For 17 crystals of two elements, the volume per atom, Young's modulus and Debye temperature were calculated with PBEsol in VASP 6.6.1, and the results are collected in the table.

```json
[
  {"crystal": "LuHg", "structure": "CsCl type", "volume per atom (Å³)": 23.2, "Young's modulus (GPa)": 88.0, "elastic Debye temperature (K)": 184.04},
  {"crystal": "Mg3In", "structure": "P6_3/mmc", "volume per atom (Å³)": 22.0, "Young's modulus (GPa)": 37.1, "elastic Debye temperature (K)": 235.23},
  {"crystal": "MnCd2", "structure": "P4/mmm", "volume per atom (Å³)": 21.1, "Young's modulus (GPa)": 75.4, "elastic Debye temperature (K)": 239.39},
  {"crystal": "KN3", "structure": "R-3m", "volume per atom (Å³)": 20.2, "Young's modulus (GPa)": 13.0, "elastic Debye temperature (K)": 207.58},
  {"crystal": "WSn2", "structure": "P6_222", "volume per atom (Å³)": 19.2, "Young's modulus (GPa)": 192.2, "elastic Debye temperature (K)": 307.86},
  {"crystal": "TiCl2", "structure": "fluorite", "volume per atom (Å³)": 19.1, "Young's modulus (GPa)": 86.3, "elastic Debye temperature (K)": 388.12},
  {"crystal": "MnZn2", "structure": "P4/mmm", "volume per atom (Å³)": 16.1, "Young's modulus (GPa)": 102.3, "elastic Debye temperature (K)": 327.74},
  {"crystal": "Ag3Pd", "structure": "P-6m2", "volume per atom (Å³)": 16.0, "Young's modulus (GPa)": 119.1, "elastic Debye temperature (K)": 263.99},
  {"crystal": "AuPd3", "structure": "Cmmm", "volume per atom (Å³)": 15.1, "Young's modulus (GPa)": 135.2, "elastic Debye temperature (K)": 252.48},
  {"crystal": "TaPd3", "structure": "Cu3Au type", "volume per atom (Å³)": 15.0, "Young's modulus (GPa)": 162.7, "elastic Debye temperature (K)": 281.01},
  {"crystal": "RuW", "structure": "Pmma", "volume per atom (Å³)": 14.6, "Young's modulus (GPa)": 278.7, "elastic Debye temperature (K)": 344.85},
  {"crystal": "TiIr7", "structure": "Fm-3m", "volume per atom (Å³)": 14.1, "Young's modulus (GPa)": 571.4, "elastic Debye temperature (K)": 458.48},
  {"crystal": "V3S2", "structure": "R32", "volume per atom (Å³)": 13.8, "Young's modulus (GPa)": 119.2, "elastic Debye temperature (K)": 403.18},
  {"crystal": "CoW", "structure": "Pmma", "volume per atom (Å³)": 12.7, "Young's modulus (GPa)": 284.4, "elastic Debye temperature (K)": 369.92},
  {"crystal": "Co2Ir", "structure": "CdI2 type", "volume per atom (Å³)": 11.9, "Young's modulus (GPa)": 369.6, "elastic Debye temperature (K)": 461.25},
  {"crystal": "Co2Mo", "structure": "cubic Laves", "volume per atom (Å³)": 11.6, "Young's modulus (GPa)": 355.9, "elastic Debye temperature (K)": 536.45},
  {"crystal": "SiC", "structure": "I2_12_12_1", "volume per atom (Å³)": 10.9, "Young's modulus (GPa)": 291.3, "elastic Debye temperature (K)": 921.01}
]
```

As a rule, a higher Debye temperature goes with a smaller volume per atom, though the pattern is not strict. The trend does not hold everywhere. Compared with TaPd3, TiCl2 has a higher Debye temperature (388.12 K against 281.01 K), but its volume per atom is larger (19.1 Å³ against 15.0 Å³). The Debye temperature ranges from 184.04 K for LuHg to 921.01 K for SiC.